The table lists distance to the site's neighbours and change in volume per atom for 10 point defects in crystals that contain antimony, calculated at the PBEsol level with SIESTA.

```
crystal	crystal structure	defect	mean distance to neighbours (Å)	change in volume (%)
BaPd2BiSb	Pmm2	12.5% Au	2.8392	0.9
In4SbAs3	P-42m	16.7% Se, +3% biaxial strain in the (001) plane	2.7985	1.4
Ga3SbAsP	P3m1	16.7% Sn	2.7915	5.1
Na2Mn2SbAs	P4mm	25% Cu	2.7837	8.5
MnAuSb	half-Heusler	25% Co	2.7413	-1.9
ZrCdSb2	P3m1	11.1% Cu	2.6656	-1.4
RuSb2	Pnnm	25% Fe, −2.4% biaxial strain in the (001) plane	2.5701	-0.8
Ga4SbAsP2	P3m1	25% Hg	2.5483	4.1
Al4In4Sb3As5	Cm	12.5% Si	2.5149	0.1
AlInSbN	R3m	14.3% Se	2.4393	5.4
```

Among these crystals, Na2Mn2SbAs with 25% Cu shows the largest change in volume per atom and MnAuSb with 25% Co the smallest, with 8.5 % and -1.9 %. No clear trend links the distance to the site's neighbours to the change in volume per atom for these crystals.